Films that contain zirconium: minimum direct gap and surface energy

Each of the 11 films that contain zirconium in this table has its minimum direct gap and surface energy given, calculated with LDA in Quantum ESPRESSO 7.5.

```
crystal         crystal structure    film  minimum direct gap (eV)  surface energy (J/m²)
LiZrSiP(100)               P4/nmm   3.5 Å                     0.39                    1.7
Zr2HfS6(11-20)              P-3m1   9.3 Å                     0.56                    0.3
Zr2TeSO2(100)                P2_1   5.8 Å                     0.93                    1.0
ZrPbS3(010)                  Pnma   7.4 Å                     1.52                    0.7
ZrSO(001)                   P2_13  11.3 Å                     1.86                    1.7
ZrTiO4(100)                  P2_1  14.5 Å                     2.46                    1.6
ZrO2(100)                P4_2/nmc   5.3 Å                     2.48                    2.0
Sr2ZrTiO6(100)               I4/m   8.3 Å                     3.02                    1.3
ZrHfO4(100)                  Pmmn   3.5 Å                     3.67                    1.2
ZrSiO4(110)              I4_1/amd   9.3 Å                     4.42                    1.5
Cs2ZrF6(10-10)              P-3m1   5.4 Å                     6.66                    0.3
```

The surface energy and the minimum direct gap vary here without any clear connection. Of the crystals here, 4 contain sulfur. The minimum direct gap averages 1.22 eV among them and 3.30 eV among the rest.